**Calculation of volume per atom, lattice parameter c and lattice parameter b for crystals of space group Pmm2 that contain silicon**

Below, 7 crystals of space group Pmm2 that contain silicon are listed together with their volume per atom, lattice parameter c and lattice parameter b, which were obtained from r2SCAN calculations in the unnamed code.

```
crystal     volume per atom (Å³)  c (Å)  b (Å)
Ti3NbSi4                   15.11   4.99  8.380
TiTaW2Si4                  15.06   5.21  7.653
TiTaMo2Si4                 15.05   5.21  7.666
Ti3TaSi4                   15.05   4.99  8.352
Ti3MoSi4                   14.73   4.81  8.140
Ti3WSi4                    14.72   4.83  8.128
TiTaV2Si4                  14.15   4.80  7.996
```

The volume per atom ranges from 14.15 Å³ for TiTaV2Si4 to 15.11 Å³ for Ti3NbSi4. Where the lattice parameter c is larger, the volume per atom is mostly larger too. This tendency is not followed by TiTaMo2Si4 and Ti3NbSi4. Although TiTaMo2Si4 has the larger lattice parameter c (5.21 Å, compared with 4.99 Å for Ti3NbSi4), its volume per atom of 15.05 Å³ is smaller than the 15.11 Å³ of Ti3NbSi4.